Shear modulus and band gap calculated for crystals that contain nitrogen

We report here the shear modulus and band gap of 16 crystals that contain nitrogen, as calculated at the PBE level in the unnamed code.

```
crystal      structure  shear modulus (GPa)  band gap (eV)
Hf3Ge3N8          R-3m                  111          0.000
Lu2Si3N4O3     P-42_1m                   90          2.614
HfNb3C2N2        P-6m2                  142          0.000
Hf2Mo5N7          C2/m                   98          0.000
Y2ScInN4        I4/mmm                  110          0.487
AlGaInN3            Cm                   82          0.955
Ti6AlN7           C2/m                  184          0.000
TiSi2GeN4O2         P1                   59          2.714
Sc3Al2N5          C2/m                  151          0.683
Sc4GaN5           R-3m                  120          0.404
WMoN2            P-3m1                  232          0.000
Y2Sc3InN6         C2/m                  115          0.733
Ta2NbN3            R32                  232          0.000
Nb3CN2            C2/m                  155          0.000
Ti2N2O          I4/mmm                   44          0.642
Zr8CN7            C2/m                  154          0.000
```

Separating the table into the 3 crystals that contain oxygen and the others gives mean shear moduli of 64 GPa and 145 GPa respectively. In general, the shear modulus tends to be lower where the band gap is larger. The comparison of Sc3Al2N5 with Hf2Mo5N7 runs counter to this trend. Although Sc3Al2N5 has the larger band gap of the two (0.683 eV against 0.000 eV), its shear modulus is higher (151 GPa against 98 GPa). Lu2Si3N4O3 and Ti2N2O likewise run against the trend, since Lu2Si3N4O3 has the larger band gap (2.614 eV against 0.642 eV) but a higher shear modulus (90 GPa against 44 GPa).